This screening covers 12 lithium vacancies. For each crystal, the maximum shift of a host atom, defect formation energy and outward shift of the neighbours were computed at the PBE level using VASP.

| crystal | crystal structure | defect | max. shift of a host atom (Å) | defect formation energy (eV) | mean outward shift of neighbours (Å) |
|---|---|---|---|---|---|
| LiTaO3 | R-3 | Li vacancy, cell of 39 atoms | 0.20 | 5.381 | 0.09 |
| Li2TaNbO6 | R3 | Li vacancy (site 2 of 2), cell of 39 atoms | 0.16 | 4.972 | 0.12 |
| LiMgVO4 | Cmcm | Li vacancy, cell of 27 atoms | 0.09 | 4.962 | 0.08 |
| LiAlO2 | R-3m | Li vacancy, cell of 63 atoms | 0.10 | 4.811 | 0.05 |
| LiAg3O2 | Ibam | Li vacancy, cell of 23 atoms | 0.31 | 3.418 | 0.24 |
| Li2IrReO6 | R-3 | Li vacancy, cell of 39 atoms | 0.13 | 3.174 | 0.11 |
| Li16Nb2N8O | R-3 | Li vacancy (next to 6 Li and 4 N), cell of 26 atoms | 0.22 | 2.703 | −0.08 |
| LiB2C4 | Cmmm | Li vacancy, cell of 27 atoms | 0.04 | 2.343 | 0.02 |
| LiCu3 | I4/mmm | Li vacancy, cell of 31 atoms | 0.04 | 1.173 | −0.04 |
| Li3As | P6/mmm | Li vacancy (6-fold site), cell of 31 atoms | 0.29 | 1.041 | −0.09 |
| Li2LaAl | Heusler | Li vacancy, cell of 31 atoms | 0.22 | 0.610 | −0.06 |
| Li2Mg4NiPt | R-3m | Li vacancy, cell of 31 atoms | 0.14 | 0.497 | −0.11 |

The defect formation energy of the Li vacancy in LiTaO3 is the highest in this set, at 5.381 eV. At the other end, the Li vacancy in Li2Mg4NiPt has a defect formation energy of 0.497 eV. There is a tendency for outward shift of the neighbours and defect formation energy to move in the same direction. Crystals with a larger outward shift of the neighbours mostly show a higher defect formation energy. Compare the Li vacancy in LiAg3O2 with the Li vacancy in LiTaO3. The outward shift of the neighbours is 0.24 Å for the Li vacancy in LiAg3O2 and 0.09 Å for the Li vacancy in LiTaO3. The defect formation energy, however, is 3.418 eV for the Li vacancy in LiAg3O2 and 5.381 eV for the Li vacancy in LiTaO3, so that of the Li vacancy in LiAg3O2 is lower. Another exception is found for the Li vacancy in Li2IrReO6 and the Li vacancy in LiMgVO4. The outward shift of the neighbours of the Li vacancy in Li2IrReO6 is larger, at 0.11 Å compared with 0.08 Å for the Li vacancy in LiMgVO4. Yet the defect formation energy of the Li vacancy in Li2IrReO6 is lower, at 3.174 eV compared with 4.962 eV. The 7 crystals that contain oxygen have a mean defect formation energy of 4.203 eV. For the others, the mean is 1.133 eV.

Each defect is neutral. The energies are computed with the pure elements as the source and sink of exchanged atoms.